## Calculated values of maximum shift of a host atom and outward shift of the neighbours: point defects in crystals that contain magnesium

The table lists the maximum shift of a host atom and outward shift of the neighbours of 17 point defects in crystals that contain magnesium, calculated with MACE-MPA-0 in MACE 0.3.16.

```
crystal     crystal structure                                                                 defect  max. shift of a host atom (Å)  mean outward shift of neighbours (Å)
MgZn4O5                    Cm                      Mg-on-Zn antisite (site 1 of 4), cell of 30 atoms                           0.03                                −0.019
MgSnN2                   P3m1   Mg vacancy, −2% biaxial strain in the (0001) plane, cell of 35 atoms                           0.07                                 0.009
MgCO3                    R-3c                                            O vacancy, cell of 39 atoms                           0.09                                −0.072
MgZn4SeS4                 R3m                             Zn vacancy (site 3 of 4), cell of 29 atoms                           0.10                                 0.021
MgNiH2                 P4/mmm     H vacancy, +1% biaxial strain in the (001) plane, cell of 31 atoms                           0.13                                −0.021
MgCdSn2O6                  R3                                    Mg-on-Cd antisite, cell of 40 atoms                           0.16                                −0.116
Mg5CdO6                  C2/m                             Mg vacancy (site 2 of 3), cell of 23 atoms                           0.17                                 0.157
MgGa2GeN4                Pmm2                                    Mg-on-Ge antisite, cell of 32 atoms                           0.18                                 0.150
Mg2Al3InO8               R-3m                                    In-on-Al antisite, cell of 28 atoms                           0.20                                 0.168
Mg4SnPbO8               F-43m                                           Mg vacancy, cell of 27 atoms                           0.22                                 0.151
KMgBi                  P4/nmm                                           Bi vacancy, cell of 23 atoms                           0.22                                −0.084
MgHg2N2                 P-3m1                                            N vacancy, cell of 34 atoms                           0.26                                 0.026
MgCuSb                  I-4m2  Cu vacancy, −1.5% biaxial strain in the (001) plane, cell of 23 atoms                           0.26                                −0.117
MgZn2CdO4                P3m1                    O vacancy (next to 3 Mg and 1 Zn), cell of 31 atoms                           0.36                                −0.067
MgZnSiO4                 Imma                                           Si vacancy, cell of 27 atoms                           0.41                                 0.372
MgZn2CdS4                P3m1             Mg-on-S antisite (next to 1 Mg and 3 Zn), cell of 32 atoms                           0.51                                −0.234
MgZnAl4O8               F-43m                    O vacancy (next to 3 Al and 1 Zn), cell of 27 atoms                           0.58                                −0.104
```

The maximum shift of a host atom shows no obvious dependence on the outward shift of the neighbours across the table.